The values in this table are distance to the site's neighbours and change in volume per atom for 9 point defects in crystals that contain phosphorus, calculated in the chgnet package at the CHGNet 0.3.0 level.

| crystal | crystal structure | defect | mean distance to neighbours (Å) | change in volume (%) |
|---|---|---|---|---|
| Al3Ga3As5P | P3m1 | 20% Sn | 2.65 | 2.83 |
| CdP2 | Pna2_1 | Sb-doped, cell of 24 atoms | 2.57 | 2.80 |
| ThNi2P2 | P4/nmm | 25% Ba | 3.20 | 2.80 |
| LiCu2P2 | I4/mmm | 25% S | 2.41 | 1.50 |
| AlGa2In2P5 | R3m | 20% Si | 2.49 | 1.16 |
| K2Pb2SbP | P3m1 | Ge-doped, cell of 24 atoms | 2.88 | 1.06 |
| Al4As3P | Amm2 | Ge-doped, cell of 64 atoms | 2.50 | 0.62 |
| Ir2P | antifluorite | Mn-doped, cell of 24 atoms | 2.38 | −0.59 |
| GaBP2 | P-4m2 | 25% Si | 2.28 | −0.79 |

Looking at the distance to the site's neighbours, the range runs from 2.28 Å for GaBP2 with 25% Si up to 3.20 Å for ThNi2P2 with 25% Ba. On the whole, the change in volume per atom rises along with the distance to the site's neighbours: where the distance to the site's neighbours is larger, the change in volume per atom is usually larger too. An example that does not fit is Ge-doped K2Pb2SbP against Sb-doped CdP2: 2.88 Å against 2.57 Å in distance to the site's neighbours, but 1.06 % against 2.80 % in change in volume per atom, so the change in volume per atom of Ge-doped K2Pb2SbP is smaller.